The table lists the volume per atom, density and formation energy of 18 crystals that contain rhodium, calculated with PET-OMat-S in UPET.

```
crystal,volume per atom (Å³),density (g/cm³),formation energy (eV/atom)
Pt2Rh (Immm),15.074,18.105,-0.02
RhPb (P6/mmm),21.554,11.945,-0.07
Rh5Mo (Cm),14.278,11.833,-0.13
TiTaRhRu (P4mm),15.390,11.674,-0.56
Rh4PbAs (R-3m),17.845,10.759,-0.05
TaCu5RhMo (Cm),13.484,10.738,0.14
Co3RhRu (Cm),11.967,10.568,0.12
MnRh (P4/mmm),12.478,10.503,-0.08
Rh3Te2 (Cmcm),18.284,10.243,-0.27
ZnRh (CsCl type),13.808,10.119,-0.37
RhSn (P6/mmm),20.020,9.191,-0.43
Rh3Si2 (P-3m1),14.107,8.590,-0.81
Al3RhRu2 (Pmmm),13.521,7.901,-0.81
NbV5CoRh (Pmm2),13.789,7.669,-0.19
SrRh2Ge2 (I4/mmm),19.579,7.441,-0.77
Ti2CuRh (P4/mmm),14.727,7.391,-0.41
YRhAs (I4_1md),20.251,7.290,-1.07
TiAl3CoNiRh2 (Amm2),13.224,7.098,-0.78
```

The density ranges from 7.098 g/cm³ for TiAl3CoNiRh2 to 18.105 g/cm³ for Pt2Rh. Across the table, formation energy and density largely rise together. The trend does not hold for NbV5CoRh compared with TiTaRhRu. With a formation energy of -0.19 eV/atom against -0.56 eV/atom, NbV5CoRh still has the lower density, 7.669 g/cm³ against 11.674 g/cm³.